Listed below are the mean nearest-neighbour distance, band gap, surface energy and electron affinity of 8 films with (110) faces that contain bromine. The numbers come from calculations with PBE as the method and GPAW 26.7.0 as the code.

```
crystal,crystal structure,film,mean nearest-neighbour distance (Å),band gap (eV),surface energy (J/m²),electron affinity (eV)
CsTlBrCl(110),P4mm,6.9 Å,3.096,3.61,0.1,1.60
Li2BrCl(110),P4/mmm,21.4 Å,2.593,5.36,0.1,1.51
RbKIBr(110),P4/mmm,7.1 Å,3.482,4.06,0.1,1.74
K2IBr(110),P4/mmm,5.9 Å,3.434,3.38,0.1,1.91
Cs2CaZnBr6(110),Fm-3m,11.8 Å,2.833,2.60,0.2,3.63
CdBiS2Br(110),C2/m,7.8 Å,2.590,1.99,0.2,4.21
K6BrCl5(110),P2/m,3.9 Å,2.911,3.72,0.3,1.81
NaBr(110),rock salt,6.4 Å,2.953,3.39,0.3,2.42
```

Of all crystals in the table, Li2BrCl(110) has the largest band gap, at 5.36 eV, and CdBiS2Br(110) the smallest, at 1.99 eV. As a rule, where the band gap is larger, the electron affinity is smaller.

The band gap of RbKIBr(110) is larger than that of CsTlBrCl(110), 4.06 eV compared with 3.61 eV, and still its electron affinity is larger: 1.74 eV for RbKIBr(110), 1.60 eV for CsTlBrCl(110). For the 3 crystals that contain chlorine, the band gap averages 4.23 eV. The others average 3.08 eV.